# Table of ionisation energy, minimum direct gap and electron affinity: films with (11-20) faces that contain antimony

This memo covers 14 films with (11-20) faces that contain antimony. Their ionisation energy, minimum direct gap and electron affinity were calculated with VASP 6.6.1 using r2SCAN, and the results are tabulated below. All structures were first relaxed at the PBEsol level.

| crystal | crystal structure | film | ionisation energy (eV) | minimum direct gap (eV) | electron affinity (eV) |
|---|---|---|---|---|---|
| SrCd2Sb2(11-20) | P-3m1 | 7.1 Å | 4.109 | 0.71 | 3.39 |
| In3SbAs2(11-20) | P3m1 | 8.8 Å | 4.998 | 1.08 | 3.92 |
| SrZn2SbAs(11-20) | P3m1 | 6.5 Å | 3.961 | 0.96 | 3.06 |
| AlBSbAs(11-20) | R3m | 3.8 Å | 5.506 | 1.59 | 3.97 |
| AlInSbAs(11-20) | R3m | 8.7 Å | 5.163 | 1.33 | 3.97 |
| GaAlSb2(11-20) | P3m1 | 8.7 Å | 5.123 | 1.48 | 3.95 |
| CaSb2O6(11-20) | P-31m | 7.9 Å | 7.498 | 2.18 | 5.32 |
| Ga2In2SbAs3(11-20) | R3m | 10.6 Å | 5.009 | 0.98 | 4.04 |
| CaZn2SbAs(11-20) | P3m1 | 6.4 Å | 4.264 | 0.99 | 3.43 |
| Ga5SbAs4(11-20) | R3m | 6.1 Å | 5.115 | 0.57 | 4.74 |
| AlSb(11-20) | wurtzite | 8.7 Å | 5.285 | 1.50 | 3.79 |
| SrCd2SbP(11-20) | – | 9 Å, P at the surface | 3.770 | 0.92 | 2.85 |
| GaInSbN(11-20) | P3m1 | 3.9 Å | 5.130 | 1.74 | 3.39 |
| SrCuSb(11-20) | P6_3/mmc | 6.7 Å | 3.920 | 0.58 | 3.34 |

At the top of the range for minimum direct gap is CaSb2O6(11-20), with 2.18 eV. At the bottom is Ga5SbAs4(11-20), with 0.57 eV. There is a general tendency for the minimum direct gap to be larger where the ionisation energy is higher. Compare Ga5SbAs4(11-20) with SrZn2SbAs(11-20): ionisation energy 5.115 eV against 3.961 eV, minimum direct gap 0.57 eV against 0.96 eV. Here the higher ionisation energy comes with a smaller minimum direct gap, contrary to the tendency. The 4 crystals that contain strontium have a mean minimum direct gap of 0.79 eV, against 1.34 eV for the remainder. Although the ionisation energy of GaAlSb2(11-20) (5.123 eV) is close to that of Ga5SbAs4(11-20) (5.115 eV), their minimum direct gaps differ markedly: 1.48 eV against 0.57 eV.